Elastic constant C11 and longitudinal speed of sound of crystals that contain manganese

This table gives elastic constant C11 and longitudinal speed of sound for 13 crystals that contain manganese, all values calculated with LDA in the unnamed plane-wave code.

| crystal | structure | C11 (GPa) | longitudinal speed of sound (km/s) |
|---|---|---|---|
| MnCo2Sb | Heusler | 208.42 | 5.119 |
| Mn3Ge2Pb | P6/mmm | 274.57 | 5.344 |
| Mn4Co3Pt | P4/mmm | 280.99 | 5.525 |
| MnZnS2 | P4/mmm | 161.27 | 5.562 |
| MnCoRhGe | F-43m | 299.45 | 5.881 |
| Mn3Ge2Sn | P6/mmm | 281.85 | 5.888 |
| MnMo | CsCl type | 365.40 | 6.304 |
| MnGaCo2 | Heusler | 302.09 | 6.339 |
| Mn4Co3Ni | P4/mmm | 318.02 | 6.452 |
| Mn4FeCo3 | P4/mmm | 328.10 | 6.660 |
| MnFe | CsCl type | 368.44 | 7.043 |
| MnCo2Si | Heusler | 367.18 | 7.297 |
| Mn2FeNi | P4/mmm | 480.24 | 7.742 |

- In most cases the elastic constant C11 is higher where the longitudinal speed of sound is higher.
- Although the longitudinal speed of sound of MnZnS2 is higher than that of Mn3Ge2Pb (5.562 km/s against 5.344 km/s), its elastic constant C11 is lower (161.27 GPa against 274.57 GPa).
- The tendency likewise fails for Mn4Co3Ni and MnMo, since Mn4Co3Ni combines the higher longitudinal speed of sound, 6.452 km/s against 6.304 km/s, with a lower elastic constant C11, 318.02 GPa against 365.40 GPa.
- The 3 crystals that contain iron have a mean longitudinal speed of sound of 7.148 km/s, the others one of 5.971 km/s.